### Surface energy, net spin moment per atom and mean nearest-neighbour distance of films that contain manganese

PBEsol calculations in the unnamed code supply the surface energy, net spin moment per atom and mean nearest-neighbour distance for the 8 films that contain manganese of this table.

```
crystal,crystal structure,film,surface energy (J/m²),net moment per atom (μB),mean nearest-neighbour distance (Å)
MnBe3(111),Cu3Au type,5.6 Å,2.801,0.171,2.1950
ZrMn2(10-10),P6_3/mmc,12.6 Å,2.616,0.451,2.5424
MnAl(101),P4/mmm,12.8 Å,2.018,1.190,2.5646
MnCoSn(11-20),P6_3/mmc,6.4 Å,1.609,1.333,2.5367
MnNiF6(11-20),R-3,12.4 Å,0.911,0.625,1.8136
MnSe2(001),Pa-3,5.8 Å,0.589,1.006,2.3629
Mn3Cd2Te5(11-20),R3m,4.5 Å,0.303,1.500,2.6619
Na2MnN2(11-20),P-3m1,7.4 Å,-0.167,0.253,2.0105
```

Where the net spin moment per atom is larger, the mean nearest-neighbour distance is usually larger as well. MnNiF6(11-20) has a larger net spin moment per atom than MnBe3(111) (0.625 μB against 0.171 μB). Its mean nearest-neighbour distance, at 1.8136 Å, is nevertheless smaller than the 2.1950 Å of MnBe3(111). A further exception: MnSe2(001) has a larger net spin moment per atom than ZrMn2(10-10) (1.006 μB against 0.451 μB), while the mean nearest-neighbour distance of MnSe2(001) (2.3629 Å) is smaller than that of ZrMn2(10-10) (2.5424 Å).